# Results for films that contain copper: density of states near the Fermi level, mean nearest-neighbour distance and surface energy

The table below lists the density of states near the Fermi level, mean nearest-neighbour distance and surface energy of 18 films that contain copper, all calculated with PBEsol in VASP 6.6.1.

| crystal | crystal structure | film | DOS within 0.2 eV of the Fermi level (states/eV per atom) | mean nearest-neighbour distance (Å) | surface energy (J/m²) |
|---|---|---|---|---|---|
| Ni2CuIr(110) | Pmmm | 8.4 Å | 1.6 | 2.508 | 2.2 |
| Co3Cu(100) | I4/mmm | 5.2 Å | 1.4 | 2.428 | 2.6 |
| Al3CoCu(11-20) | P3m1 | 4.0 Å | 0.8 | 2.393 | 1.8 |
| Al3Cu3Ru4(100) | C2/m | 14.5 Å | 0.8 | 2.502 | 1.5 |
| NiCu2(100) | Immm | 6.2 Å | 0.8 | 2.416 | 2.2 |
| NiCu4(10-11) | R-3m | 6.5 Å | 0.6 | 2.433 | 2.0 |
| CuAuSnBi(11-20) | P3m1 | 6.5 Å | 0.5 | 2.667 | 0.7 |
| LuInCu2(110) | Heusler | 4.6 Å | 0.5 | 2.709 | 1.4 |
| Al3Cu2(101) | I4/mmm | 5.4 Å | 0.5 | 2.486 | 1.3 |
| MgCuO2(100) | Pmn2_1 | 5.0 Å | 0.5 | 1.878 | 1.1 |
| Cu3AuSn4(10-10) | P-3m1 | 3.6 Å | 0.4 | 2.569 | 0.7 |
| MgCuS2(100) | C2/m | 13.3 Å | 0.4 | 2.359 | 0.5 |
| AlCuAg(11-20) | P3m1 | 5.6 Å | 0.4 | 2.495 | 1.2 |
| CuAu(100) | Pmmn | 8.4 Å | 0.3 | 2.541 | 1.5 |
| Al3NiCu(11-20) | P3m1 | 8.1 Å | 0.3 | 2.403 | 1.6 |
| TlCu2S2(101) | I4/mmm | 3.6 Å | 0.3 | 2.348 | 0.4 |
| Al3Cu2Ir(010) | Cmmm | 12.5 Å | 0.3 | 2.563 | 1.4 |
| Al3CuPt(11-20) | P3m1 | 8.4 Å | 0.3 | 2.481 | 1.4 |

We see no clear connection between mean nearest-neighbour distance and density of states near the Fermi level across these crystals.